### Ionisation energy, minimum direct gap and electron affinity across films that contain lead

Here are 12 films that contain lead with their ionisation energy, minimum direct gap and electron affinity. The values come from HSE06 calculations run in VASP. All structures come from an earlier relaxation with r2SCAN.

| crystal | crystal structure | film | ionisation energy (eV) | minimum direct gap (eV) | electron affinity (eV) |
|---|---|---|---|---|---|
| CdPbTeSe(11-20) | R3m | 4.3 Å | 5.6 | 2.83 | 3.161 |
| PbS(001) | rock salt | 14.9 Å | 4.6 | 1.37 | 3.283 |
| Pb2TeS(11-20) | R-3m | 8.7 Å | 5.0 | 1.84 | 3.322 |
| PbHBrO(100) | Pnma | 10.9 Å | 7.2 | 3.97 | 3.404 |
| Sn4PbTe4Se(100) | I4/mmm | 4.4 Å | 5.0 | 1.58 | 3.469 |
| PbSe(110) | rock salt | 13.2 Å | 5.0 | 1.51 | 3.510 |
| SnPb2Se3(100) | I4/mmm | 8.6 Å | 4.9 | 1.46 | 3.539 |
| Pb3Se2S(001) | Immm | 12.8 Å | 5.0 | 1.50 | 3.545 |
| CdPb4Te4S(11-20) | R3m | 8.8 Å | 5.2 | 1.75 | 3.561 |
| SnPb2Te2Se(100) | Imm2 | 8.9 Å | 4.7 | 1.03 | 3.662 |
| SnPbTe2(110) | P4/mmm | 9.6 Å | 4.4 | 0.74 | 3.679 |
| PbO2(100) | rutile | 10.0 Å | 8.6 | 1.40 | 7.394 |

The largest minimum direct gap belongs to PbHBrO(100) (3.97 eV), the smallest to SnPbTe2(110) (0.74 eV). On the whole, ionisation energy goes up with minimum direct gap: where the minimum direct gap is larger, the ionisation energy tends to be higher too.

Pb2TeS(11-20) and PbO2(100) go against this. Pb2TeS(11-20) has the larger minimum direct gap of the two (1.84 eV against 1.40 eV), yet its ionisation energy is lower: 5.0 eV against 8.6 eV. Splitting the table: 4 crystals contain tin, and their mean minimum direct gap is 1.20 eV, against 2.02 eV for the remaining ones.